**Outward shift of the neighbours, maximum shift of a host atom and maximum gap near the Fermi level of selenium vacancies**

This page lists the outward shift of the neighbours, maximum shift of a host atom and maximum gap near the Fermi level of 13 selenium vacancies. I calculated all values with rev-vdW-DF2 in VASP 6.6.1.

```
crystal      crystal structure                                                                                 defect  mean outward shift of neighbours (Å)  max. shift of a host atom (Å)  max. gap near the Fermi level (eV)
WMoTeSe3                  P3m1                                             Se vacancy (site 6 of 6), cell of 35 atoms                                 -0.08                           0.09                                 0.5
W3MoSe8                  P-6m2                                             Se vacancy (site 3 of 4), cell of 35 atoms                                 -0.08                           0.09                                 0.7
W2Mo2Se7S                 P3m1                                             Se vacancy (site 1 of 7), cell of 35 atoms                                 -0.08                           0.09                                 0.6
WMoSe4                   P-6m2                                             Se vacancy (next to 3 W), cell of 23 atoms                                 -0.08                           0.10                                 0.6
BiSb3Te3Se3                R3m                                            Se vacancy (next to 3 Sb), cell of 29 atoms                                 -0.09                           0.11                                 0.3
W2Te3Se                   P3m1                                                           Se vacancy, cell of 23 atoms                                 -0.10                           0.12                                 0.4
WMoTe2Se2                 P3m1  Se vacancy (next to 3 W), +2.25% biaxial strain in the (0001) plane, cell of 23 atoms                                 -0.11                           0.13                                 0.4
WTeSe                    P-3m1                                                           Se vacancy, cell of 23 atoms                                 -0.11                           0.14                                 0.4
Ge3SnTe2Se2                R3m                                   Se vacancy (next to 3 Ge and 3 Sn), cell of 31 atoms                                 -0.14                           0.23                                 0.3
CdPbSeS                    R3m                                                           Se vacancy, cell of 27 atoms                                 -0.03                           0.24                                 0.5
ZrSeS                     P3m1                                                           Se vacancy, cell of 26 atoms                                  0.30                           0.30                                 0.8
SiSe2                     Ibam                  Se vacancy, +1.5% biaxial strain in the (100) plane, cell of 35 atoms                                 -0.08                           0.39                                 1.5
Sn2SeS3                     Cm                                             Se vacancy (site 2 of 2), cell of 23 atoms                                  0.01                           0.67                                 0.5
```

Outward shift of the neighbours ranges from -0.14 Å for the Se vacancy in Ge3SnTe2Se2 up to 0.30 Å for the Se vacancy in ZrSeS. Sorting by outward shift of the neighbours puts the crystals roughly, but not exactly, in order of rising maximum gap near the Fermi level. One exception is the Se vacancy in Sn2SeS3: its outward shift of the neighbours is larger than that of the Se vacancy in W3MoSe8 (0.01 Å against -0.08 Å), yet its maximum gap near the Fermi level is smaller (0.5 eV against 0.7 eV).